Maximum zone-centre phonon frequency without LO shift, basal-plane lattice thermal conductivity at 300 K and minimum optical phonon frequency for crystals of space group P3m1

Calculated values of maximum zone-centre phonon frequency without LO shift, basal-plane lattice thermal conductivity at 300 K and minimum optical phonon frequency for 10 crystals of space group P3m1 follow. Method: PET-OMat-S. Program: UPET.

| crystal | max. phonon at Γ, no LO shift (cm⁻¹) | basal-plane lattice thermal conductivity at 300 K (W/(m K)) | min. optical phonon at Γ (cm⁻¹) |
|---|---|---|---|
| Al2InN3 | 766.5 | 86 | 113.2 |
| MgZnO2 | 516.4 | 45 | 131.7 |
| Al2SbP | 394.8 | 30 | 67.5 |
| Mg2ZnCdS4 | 382.7 | 9 | 41.0 |
| Zn2BeSeS2 | 569.3 | 8 | 54.7 |
| ZnCd3S4 | 308.1 | 8 | 36.4 |
| ZnCd3Se4 | 207.9 | 4 | 30.6 |
| ZnCd3Te4 | 169.5 | 3 | 25.2 |
| BeCd5Te4Se2 | 443.2 | 2 | 20.9 |
| Cd3HgTe2Se2 | 174.5 | 1 | 21.2 |

The basal-plane lattice thermal conductivity at 300 K mostly follows the minimum optical phonon frequency, being higher in crystals whose minimum optical phonon frequency is higher. Against this, MgZnO2 has a higher minimum optical phonon frequency than Al2InN3 (131.7 cm⁻¹ against 113.2 cm⁻¹) but a lower basal-plane lattice thermal conductivity at 300 K (45 W/(m K) against 86 W/(m K)).

Not all of these crystals need be makeable. Calculations of this kind do not decide that, and some exist only on paper.